**Crystals that contain tantalum: computed Poisson's ratio and mean nearest-neighbour distance**

For 14 crystals that contain tantalum, the Poisson's ratio and mean nearest-neighbour distance were computed with PET-MAD-S 1.6 in UPET. The table shows them. The mean atomic mass in the table is not a calculated result. It follows from the formula.

```
crystal	Poisson's ratio	mean nearest-neighbour distance (Å)	mean atomic mass (u)
Ta2AsP (P-6m2)	0.24	2.55	117
TaNbPd2 (Pccm)	0.39	2.70	122
NaLiTa2O4 (P-3m1)	0.21	2.15	57
ZrTaV4 (Pmma)	0.34	2.66	79
Hf2TiTaNbC5 (Imm2)	0.21	2.23	74
TaNb2VN4 (P3m1)	0.19	2.18	59
HfTa2C3 (Immm)	0.25	2.24	96
TaNb3P4 (C2)	0.26	2.54	73
Ti2TaNbSi8 (Cm)	0.22	2.49	50
TiTaGe2 (P4mm)	0.31	2.61	94
HfTa3C4 (Pmmm)	0.26	2.24	96
HfTaNbN3 (I4mm)	0.29	2.19	82
TiTaAl6 (Cmmm)	0.16	2.70	49
HfTaNbC3 (Imm2)	0.23	2.24	81
```

On the whole, the mean atomic mass is higher where the Poisson's ratio is higher. ZrTaV4 and Ta2AsP go against this. The Poisson's ratio of ZrTaV4 is higher (0.34 against 0.24), but its mean atomic mass is lower (79 u against 117 u). The Poisson's ratio is highest for TaNbPd2 (0.39) and lowest for TiTaAl6 (0.16).